### Volume per atom and elastic constant C33 across crystals of three elements

For 7 crystals of three elements, the table gives the volume per atom and elastic constant C33 as PBE calculations in the unnamed plane-wave code yield them.

| crystal | structure | volume per atom (Å³) | C33 (GPa) |
|---|---|---|---|
| Ta2NbC3 | P-3m1 | 11.23 | 543.34 |
| InAlN2 | P4/nmm | 10.98 | 253.94 |
| Hf3Ge3N8 | R3 | 13.68 | 244.08 |
| Si3Ge2C | P3m1 | 17.88 | 231.85 |
| ZnCuO2 | P-4m2 | 12.04 | 162.55 |
| AlInAs2 | P-4m2 | 26.30 | 84.52 |
| ZrSn3S8 | R-3m | 24.50 | 74.80 |

The table shows a tendency for the volume per atom to decrease as the elastic constant C33 increases. Compare Ta2NbC3 with InAlN2: the elastic constant C33 of Ta2NbC3, 543.34 GPa, exceeds that of InAlN2, 253.94 GPa, yet the volume per atom of Ta2NbC3, 11.23 Å³, is larger than the 10.98 Å³ of InAlN2.